Values of lattice parameter b and volume per atom for 10 crystals of space group Fdd2 that contain antimony follow. They were calculated with PBE in VASP.

| crystal | b (Å) | volume per atom (Å³) |
|---|---|---|
| La3Mn3Sb4 | 14.29 | 25.5 |
| Nd3Mn3Sb4 | 14.18 | 24.8 |
| WSb2 | 14.09 | 23.6 |
| Ca3Fe3Sb4 | 14.00 | 23.9 |
| Tm3Mn3Sb4 | 13.90 | 23.1 |
| Y3Fe3Sb4 | 13.67 | 22.3 |
| CrCoSb4 | 13.35 | 21.7 |
| FeCoSb4 | 12.98 | 20.4 |
| CoCuSb4 | 12.89 | 22.1 |
| TiGaSb | 9.31 | 18.8 |

The lattice parameter b is largest for La3Mn3Sb4 (14.29 Å) and smallest for TiGaSb (9.31 Å). In most cases a crystal with a larger lattice parameter b also has a larger volume per atom. The trend does not hold for WSb2 and Ca3Fe3Sb4. WSb2 has the larger lattice parameter b, 14.09 Å against 14.00 Å, but its volume per atom is smaller, 23.6 Å³ against 23.9 Å³.